## Electron affinity, ionisation energy and minimum direct gap of films with (110) faces

The table below lists the electron affinity, ionisation energy and minimum direct gap of 12 films with (110) faces, all calculated with PBE+D3 in SIESTA. These calculations start from structures that had already been relaxed with PBEsol.

```
crystal,crystal structure,film,electron affinity (eV),ionisation energy (eV),minimum direct gap (eV)
Rb2Se3(110),Cmc2_1,6.2 Å,2.20,3.626,1.43
NaAgO(110),I4/mmm,19.9 Å,2.36,3.799,1.49
MgO(110),rock salt,11.9 Å,2.16,4.346,2.19
MgZnO2(110),P4/mmm,6.4 Å,2.98,4.440,2.79
ZnSnSb2(110),I-42d,4.4 Å,4.12,4.698,0.85
AlSb(110),zinc blende,8.7 Å,3.98,4.699,1.26
AlAs(110),zinc blende,18.1 Å,4.28,5.226,1.53
Ag3IBr2(110),I4/mmm,5.8 Å,3.77,5.478,2.37
Cs2InAgF6(110),Fm-3m,9.6 Å,3.53,5.861,2.33
CsSrCl3(110),Cmcm,16.5 Å,1.42,6.449,5.03
LuPO4(110),I4_1/amd,9.6 Å,2.61,7.323,4.72
SiO2(110),rutile,8.9 Å,4.37,7.724,3.36
```

Across the table, ionisation energies run from 3.626 eV for Rb2Se3(110) to 7.724 eV for SiO2(110). As a rule, though not without exceptions, the minimum direct gap is larger where the ionisation energy is higher. One pair that goes against it is ZnSnSb2(110) and NaAgO(110). Although ZnSnSb2(110) has the higher ionisation energy, 4.698 eV compared with 3.799 eV, its minimum direct gap of 0.85 eV is smaller than the 1.49 eV of NaAgO(110). The same holds for AlSb(110) compared with MgO(110). Although AlSb(110) has a higher ionisation energy (4.699 eV versus 4.346 eV), its minimum direct gap of 1.26 eV is smaller than the value of 2.19 eV for MgO(110).